**Crystals that contain bromine: maximum zone-centre phonon frequency without LO shift and band gap**

Please find below the maximum zone-centre phonon frequency without LO shift and band gap of 8 crystals that contain bromine, which I calculated with r2SCAN+D3(BJ) in GPAW.

```
crystal           max. phonon at Γ, no LO shift (cm⁻¹)  band gap (eV)
HgBr2 (P4_2/nmc)                                 166.5            1.8
HgBr2 (Cmc2_1)                                   221.9            2.6
SnPbBr6 (P312)                                   203.8            1.7
GePBr (P6_3mc)                                   363.5            0.4
GePbBr6 (P312)                                   215.5            1.2
ZrPbBr6 (P312)                                   214.4            2.9
TiPbBr6 (P312)                                   241.5            1.6
BiBr (C2/m)                                      151.2            0.9
```

The band gap is largest for ZrPbBr6 and smallest for GePBr, at 2.9 eV and 0.4 eV. There is no evident connection between the band gap and the maximum zone-centre phonon frequency without LO shift among these crystals.